Calculations with EAM in LAMMPS supplied the mean nearest-neighbour distances shown here for 17 crystals of space group R-3m that contain gold. Unlike the other columns, the mean atomic mass comes directly from the formula, not from calculation.

| crystal | mean atomic mass (u) | mean nearest-neighbour distance (Å) |
|---|---|---|
| Au | 197.0 | 2.8787 |
| Au3Pt2 | 196.2 | 2.8130 |
| AuPt | 196.0 | 2.8618 |
| AgAu4 | 179.2 | 2.8655 |
| CuAu4 | 170.3 | 2.7660 |
| AgAu | 152.4 | 2.8560 |
| Ag3Au2 | 143.5 | 2.8639 |
| Co2Au3 | 141.8 | 2.6716 |
| Zr2FeAu3 | 138.2 | 2.8168 |
| Ag3Au | 130.1 | 2.8728 |
| AuPd3 | 129.1 | 2.7609 |
| CoAu | 128.0 | 2.6808 |
| NiAu | 127.8 | 2.6784 |
| FeAu | 126.4 | 2.6954 |
| Cu3Au | 96.9 | 2.5585 |
| FeNi2Au | 92.6 | 2.5477 |
| Cu4Au | 90.2 | 2.5508 |

Among all entries, Au shows the largest mean nearest-neighbour distance (2.8787 Å) and FeNi2Au the smallest (2.5477 Å). Sorting by mean atomic mass shows a tendency: the higher the mean atomic mass, the larger the mean nearest-neighbour distance, with some departures. Au3Pt2 and Ag3Au run against this tendency: Au3Pt2 has the higher mean atomic mass of the two (196.2 u against 130.1 u), yet its mean nearest-neighbour distance is smaller (2.8130 Å against 2.8728 Å).